For 11 crystals of four elements, the maximum atomic spin moments below were calculated with RPBE using GPAW 26.7.0. Before these calculations, each structure was relaxed with PBEsol. The mean atomic mass is not calculated but follows from the formula.

| crystal | structure | max. spin moment of an atom (μB) | mean atomic mass (u) |
|---|---|---|---|
| TaIr2MoSi2 | Pmc2_1 | 0.3 | 119.58 |
| NbIr2MoSi2 | Pmc2_1 | 0.3 | 104.91 |
| Sr2TiCrTe6 | P-3m1 | 2.5 | 104.07 |
| TiSnPbC | P3m1 | 1.1 | 96.45 |
| LiFeAgTe2 | C2/m | 2.8 | 85.17 |
| HfRuPb2O6 | C2/m | 1.4 | 79.00 |
| Na2Mn2SbAs | P4mm | 3.4 | 58.76 |
| TiAlInP3 | P3m1 | 0.6 | 47.10 |
| MgCrPBr | Pmm2 | 3.3 | 46.79 |
| ScFe2BiO6 | R3 | 3.6 | 46.16 |
| LiFePO4 | Pnma | 3.5 | 22.54 |

Mean maximum atomic spin moment: 3.3 μB for the 3 crystals that contain iron, 1.6 μB for the rest. The mean atomic mass mostly falls as the maximum atomic spin moment rises, being lower in crystals whose maximum atomic spin moment is larger. Sr2TiCrTe6 and TiAlInP3 run against the tendency. Sr2TiCrTe6 has the larger maximum atomic spin moment, 2.5 μB against 0.6 μB, yet the higher mean atomic mass, 104.07 u against 47.10 u.